Crystals with the spinel structure: calculated minimum direct gap and lattice parameter a

The values in the table below are the minimum direct gap and lattice parameter a of 8 crystals with the spinel structure, calculated with optB88-vdW using CP2K.

| crystal | minimum direct gap (eV) | a (Å) |
|---|---|---|
| Y2CdS4 | 1.11 | 11.2719 |
| Lu2CdS4 | 1.10 | 11.1206 |
| In2CdS4 | 0.95 | 11.0488 |
| Sc2CdS4 | 0.97 | 10.8052 |
| Al2CdS4 | 2.46 | 10.3770 |
| La2CdS4 | 0.96 | 11.8030 |
| Ga2CdS4 | 1.18 | 10.5513 |
| Mg2GeO4 | 3.09 | 8.3606 |

The lattice parameter a and the minimum direct gap broadly run against each other here, so that a larger lattice parameter a usually comes with a smaller minimum direct gap. Y2CdS4 and In2CdS4 go against the trend. With a lattice parameter a of 11.2719 Å, Y2CdS4 lies above In2CdS4 at 11.0488 Å, while its minimum direct gap is larger, at 1.11 eV against 0.95 eV. Stepping down the group for the one element that changes does not move the minimum direct gap consistently either way, as the series Sc2CdS4 0.97 eV, Y2CdS4 1.11 eV, La2CdS4 0.96 eV shows. The minimum direct gap ranges from 0.95 eV for In2CdS4 up to 3.09 eV for Mg2GeO4.